### The mean nearest-neighbour distance, work function and density of states near the Fermi level of films that contain tantalum

None of the values in this table are measured. The mean nearest-neighbour distance, work function and density of states near the Fermi level of these 9 films that contain tantalum come from r2SCAN calculations carried out in the unnamed code.

| crystal | crystal structure | film | mean nearest-neighbour distance (Å) | work function (eV) | DOS within 0.2 eV of the Fermi level (states/eV per atom) |
|---|---|---|---|---|---|
| Ta2In3(110) | – | 13 Å, Ta at the surface | 2.9202 | 4.7 | 1.644 |
| Ta6V7(10-11) | R-3m | 12.8 Å | 2.5919 | 4.0 | 1.043 |
| TaW(100) | Cmmm | 8.0 Å | 2.6735 | 4.0 | 0.984 |
| Ta8Pd(100) | – | 10 Å, Ta at the surface | 2.7596 | 3.9 | 0.965 |
| Ta3V13Pt2(101) | – | 11 Å, Ta at the surface | 2.5305 | 3.8 | 0.930 |
| TaNb2N3(010) | Amm2 | 4.4 Å | 2.1088 | 4.0 | 0.889 |
| Ti3Ta2VC3(11-20) | – | 9 Å, V at the surface | 2.0501 | 3.4 | 0.727 |
| TaN(11-20) | WC type | 7.4 Å | 2.1402 | 4.6 | 0.487 |
| ZrTa3C4(010) | P2_1/m | 6.4 Å | 2.1074 | 3.9 | 0.416 |

Of all the crystals listed, Ta2In3(110) has the largest mean nearest-neighbour distance (2.9202 Å) and Ti3Ta2VC3(11-20) the smallest (2.0501 Å). On the whole, density of states near the Fermi level and mean nearest-neighbour distance move in the same direction here. Crystals with a higher density of states near the Fermi level mostly show a larger mean nearest-neighbour distance. A counterexample is Ta6V7(10-11), which has a higher density of states near the Fermi level than Ta8Pd(100) (1.043 states/eV per atom against 0.965 states/eV per atom) and still a mean nearest-neighbour distance that is smaller (2.5919 Å against 2.7596 Å).